Calculated band gaps of crystals of two elements

Here we list 9 crystals of two elements together with their band gaps. The values are results of revPBE calculations that we run in Quantum ESPRESSO. We relax the crystal structures with PBEsol before these calculations. Unlike the other values, the mean atomic mass follows directly from the formula.

```
crystal  structure  band gap (eV)  mean atomic mass (u)
HfO2        Pca2_1           4.63                 70.16
SnSe2        I-42d           1.14                 92.22
Cu2O         Pn-3m           0.62                 47.70
Si5Ge         P2/m           0.55                 35.51
RuSi         P2_13           0.24                 64.58
CuPt3         Cmmm           0.00                162.20
YPt           Pnma           0.00                141.99
MoN         P6_3mc           0.00                 54.98
ZrP2          Pnma           0.00                 51.06
```

Across the table, band gap and mean atomic mass vary without a clear pattern between them. Band gaps calculated with revPBE are usually smaller than measured ones.